### Computed values of mean nearest-neighbour distance and density for crystals of two elements

For this report I calculated the mean nearest-neighbour distance and density of 15 crystals of two elements with LDA, using SIESTA, and the results are collected in the table. The mean atomic mass follows from the formula of each crystal and was not obtained from the calculations.

```
crystal  structure  mean atomic mass (u)  mean nearest-neighbour distance (Å)  density (g/cm³)
InAu            Pm                   156                               2.7799             12.6
TaAs        I4_1md                   128                               2.5845             12.6
TaC       P6_3/mmc                    96                               2.1142             12.7
GeSn          Pmma                    96                               2.5866              5.6
IrP2        P2_1/c                    85                               2.2493              9.4
AlSb     NiAs type                    74                               2.8399              5.4
SiSn         P-6m2                    73                               2.5266              4.6
InCu5         Pmm2                    72                               2.4602              9.5
ZnGa2     fluorite                    68                               2.5732              6.5
CdCl2         Pnnm                    61                               2.5768              4.4
Se2C     CdI2 type                    57                               2.2647              5.8
ZrS2      P6_3/mmc                    52                               2.5565              4.2
Mg3As2       Pn-3m                    45                               2.6565              3.2
Al5Cu        P-3m1                    33                               2.6682              3.7
MoH6         Im-3m                    15                               1.0316              3.7
```

At the top of the range for density is TaC with 12.7 g/cm³, and at the bottom is Mg3As2 with 3.2 g/cm³. There is a rough trend in the table. The crystals with a higher density usually also have a higher mean atomic mass. I noticed at least one case that does not fit. With 9.5 g/cm³, the density of InCu5 is higher than the 5.6 g/cm³ of GeSn, but the mean atomic mass of InCu5 is lower, at 72 u against 96 u. I found that GeSn is the less dense crystal even though its atoms are heavier than those of InCu5. This is because each atom in GeSn takes up 28.4 Å³, while in InCu5 it takes up 12.7 Å³. As density is mean atomic mass over volume per atom, the extra room is the reason.